## Crystals that contain aluminium, calculated mean nearest-neighbour distance, elastic constant C13 and elastic constant C33

Calculations with PBE+D3 in CP2K were performed for 7 crystals that contain aluminium, and the resulting mean nearest-neighbour distance, elastic constant C13 and elastic constant C33 are collected in the table below.

```
crystal   structure  mean nearest-neighbour distance (Å)  C13 (GPa)  C33 (GPa)
AlInP2          R3m                                2.416      38.49     142.21
Al3As2P        P3m1                                2.419      36.75     150.01
AlInAsP        P3m1                                2.488      33.63     140.02
Al2TeSe2       R-3m                                2.581      13.87      40.29
Al3AsP2        P3m1                                2.387      39.06     159.40
Al2PN           R3m                                2.030      56.64     284.16
AlBSbAs         R3m                                2.246      31.51     189.37
```

For most entries, a larger mean nearest-neighbour distance is accompanied by a lower elastic constant C33. An exception is found in Al3As2P and AlInP2: Al3As2P has the larger mean nearest-neighbour distance of the two (2.419 Å against 2.416 Å), yet its elastic constant C33 is higher than that of AlInP2 (150.01 GPa against 142.21 GPa).